### Calculated values of elastic constant C11, minimum optical phonon frequency and elastic constant C44 for crystals of three elements

Using SevenNet-l3i5 in SevenNet 0.13.0, we calculated the elastic constant C11, minimum optical phonon frequency and elastic constant C44 of 6 crystals of three elements, which the table below summarizes. The mean atomic mass follows from the formula alone and does not depend on the calculations.

| crystal | structure | C11 (GPa) | mean atomic mass (u) | min. optical phonon at Γ (cm⁻¹) | C44 (GPa) |
|---|---|---|---|---|---|
| ScAgF4 | R-3m | 107.5 | 38.1 | 74 | 8.7 |
| Sr2Fe2O5 | P4/mmm | 225.1 | 40.8 | 86 | 38.5 |
| NbGaC2 | P6_3mc | 329.6 | 46.7 | 96 | 62.1 |
| AlIn3O6 | R3 | 294.1 | 46.7 | 130 | 66.8 |
| TiAl6W | P4/mmm | 169.1 | 49.2 | 104 | 54.6 |
| BaPbF4 | R-3m | 92.3 | 70.1 | 29 | 25.8 |

The highest minimum optical phonon frequency in the set belongs to AlIn3O6, at 130 cm⁻¹, while BaPbF4 has the lowest minimum optical phonon frequency, at 29 cm⁻¹. Crystals with a higher elastic constant C44 tend to have a higher minimum optical phonon frequency as well. Compared with TiAl6W, NbGaC2 has a higher elastic constant C44 (62.1 GPa against 54.6 GPa) but a lower minimum optical phonon frequency (96 cm⁻¹ against 104 cm⁻¹), contrary to the trend.